### Table of elastic constant C13 and density for crystals that contain germanium

Using the unnamed code with r2SCAN, elastic constant C13 and density were calculated for 7 crystals that contain germanium. The table gives the results. No calculation lies behind the mean atomic mass. It is fixed by the composition in the formula.

```
crystal   structure  mean atomic mass (u)  C13 (GPa)  density (g/cm³)
Al2GeC     P6_3/mmc                  34.7         16             4.39
Ge4TeSe3        R3m                  81.9         25             5.42
GeSn4Te5       R-3m                 118.5         32             6.32
GePb2C        P-4m2                 124.8         47             8.29
HfZn2Ge      P4/mmm                  95.5         75             9.87
ZrTaGe2        R-3m                 104.4        112             9.09
Ta2NbGe3      P-3m1                 112.1        132            10.39
```

Crystals with a higher elastic constant C13 mostly have a higher density as well, though not in every case. Not every pair fits. ZrTaGe2 has 112 GPa for the elastic constant C13 and HfZn2Ge has 75 GPa, but the density of ZrTaGe2 (9.09 g/cm³) is lower than that of HfZn2Ge (9.87 g/cm³). Between Al2GeC (16 GPa) and Ta2NbGe3 (132 GPa) lies the whole spread of elastic constant C13 in this table.